In the table that follows, 11 point defects in crystals that contain magnesium are listed together with their distance to the site's neighbours and density of states near the Fermi level, as calculated with PBE in VASP.

```json
[
  {"crystal": "MgCu4Sn", "crystal structure": "F-43m", "defect": "Sb-doped, cell of 24 atoms", "mean distance to neighbours (Å)": 2.99, "DOS within 0.4 eV of the Fermi level (states/eV per atom)": 0.18},
  {"crystal": "MgAlAg2", "crystal structure": "Heusler", "defect": "Au-doped, cell of 32 atoms", "mean distance to neighbours (Å)": 2.80, "DOS within 0.4 eV of the Fermi level (states/eV per atom)": 0.24},
  {"crystal": "Mg3Au", "crystal structure": "P6_3/mmc", "defect": "Cu-doped, −0.8% biaxial strain in the (0001) plane, cell of 32 atoms", "mean distance to neighbours (Å)": 2.85, "DOS within 0.4 eV of the Fermi level (states/eV per atom)": 0.32},
  {"crystal": "MgAgSb", "crystal structure": "P4/nmm", "defect": "Bi-doped, cell of 24 atoms", "mean distance to neighbours (Å)": 3.12, "DOS within 0.4 eV of the Fermi level (states/eV per atom)": 0.32},
  {"crystal": "MgZn", "crystal structure": "P6_3/mmc", "defect": "5.56% Al", "mean distance to neighbours (Å)": 2.73, "DOS within 0.4 eV of the Fermi level (states/eV per atom)": 0.33},
  {"crystal": "Mg2AgPd", "crystal structure": "Cmmm", "defect": "Hg-doped, +1.2% biaxial strain in the (110) plane, cell of 32 atoms", "mean distance to neighbours (Å)": 3.10, "DOS within 0.4 eV of the Fermi level (states/eV per atom)": 0.35},
  {"crystal": "MgHgPtSi", "crystal structure": "P6_3mc", "defect": "Al-doped, cell of 32 atoms", "mean distance to neighbours (Å)": 2.87, "DOS within 0.4 eV of the Fermi level (states/eV per atom)": 0.36},
  {"crystal": "MgCd", "crystal structure": "P3m1", "defect": "8.33% Li", "mean distance to neighbours (Å)": 3.15, "DOS within 0.4 eV of the Fermi level (states/eV per atom)": 0.37},
  {"crystal": "Mg2Sc", "crystal structure": "I4_1/amd", "defect": "6.25% In", "mean distance to neighbours (Å)": 3.33, "DOS within 0.4 eV of the Fermi level (states/eV per atom)": 0.89},
  {"crystal": "Ca2LiMg", "crystal structure": "Heusler", "defect": "Ag-doped, cell of 32 atoms", "mean distance to neighbours (Å)": 3.32, "DOS within 0.4 eV of the Fermi level (states/eV per atom)": 0.90},
  {"crystal": "CaMg4Hf", "crystal structure": "P-6m2", "defect": "16.7% Y", "mean distance to neighbours (Å)": 3.50, "DOS within 0.4 eV of the Fermi level (states/eV per atom)": 1.00}
]
```

Among the crystals listed, CaMg4Hf with 16.7% Y has the largest distance to the site's neighbours, at 3.50 Å, whereas the smallest distance to the site's neighbours, 2.73 Å, belongs to MgZn with 5.56% Al. In general, a larger distance to the site's neighbours is accompanied by a higher density of states near the Fermi level, although the relation is not strict. Comparison of Sb-doped MgCu4Sn with MgZn with 5.56% Al shows a departure from this pattern. The distance to the site's neighbours of Sb-doped MgCu4Sn is larger (2.99 Å compared with 2.73 Å), whereas its density of states near the Fermi level is lower (0.18 states/eV per atom compared with 0.33 states/eV per atom).